# Table: substitution energy and density of states near the Fermi level of point defects in crystals that contain titanium

We ran r2SCAN+D3(BJ) calculations in the unnamed plane-wave code for 15 point defects in crystals that contain titanium. The table gives the resulting substitution energy and density of states near the Fermi level for each of them.

```
crystal      crystal structure                      defect  substitution energy (eV)  DOS within 0.4 eV of the Fermi level (states/eV per atom)
Hf2TiC3                 I4/mmm   N-doped, cell of 30 atoms                      -2.4                                                        0.1
TiNb2PtS8                 P3m1  Zr-doped, cell of 48 atoms                      -1.6                                                        0.3
TiTe2                CdI2 type  Sc-doped, cell of 27 atoms                      -1.0                                                        0.4
ZrTiSe4                   P2/m  Cl-doped, cell of 24 atoms                      -1.0                                                        0.4
Ti2GaC                P6_3/mmc  Si-doped, cell of 32 atoms                      -0.2                                                        0.3
TiNbB2                    Amm2  Ta-doped, cell of 28 atoms                      -0.1                                                        0.3
TiNbAl6                   C2/m  Ga-doped, cell of 24 atoms                       0.0                                                        0.3
TiPt3Se7S                   Pm  Te-doped, cell of 24 atoms                       0.3                                                        0.1
TiMo3Te2Se6               Imm2  Br-doped, cell of 24 atoms                       0.3                                                        0.3
Ti                      P6/mmm  Zr-doped, cell of 36 atoms                       0.3                                                        1.0
Ti3In                 P6_3/mmc  Zn-doped, cell of 24 atoms                       0.5                                                        1.1
Zr3TiTe7Se                P3m1   P-doped, cell of 36 atoms                       0.8                                                        0.3
TiTaMo2S8                 Pmm2   P-doped, cell of 48 atoms                       1.5                                                        0.4
TiSe2                     R-3m  In-doped, cell of 36 atoms                       3.0                                                        0.2
TiTaCN                     R3m  Bi-doped, cell of 52 atoms                       9.0                                                        0.3
```

Of all crystals here, N-doped Hf2TiC3 comes out with the lowest substitution energy, -2.4 eV. At the other end is Bi-doped TiTaCN, with 9.0 eV. The substitution energy does not follow the density of states near the Fermi level in any clear way in this set.

The defects are neutral, and their energies are given for atoms exchanged with the pure elements.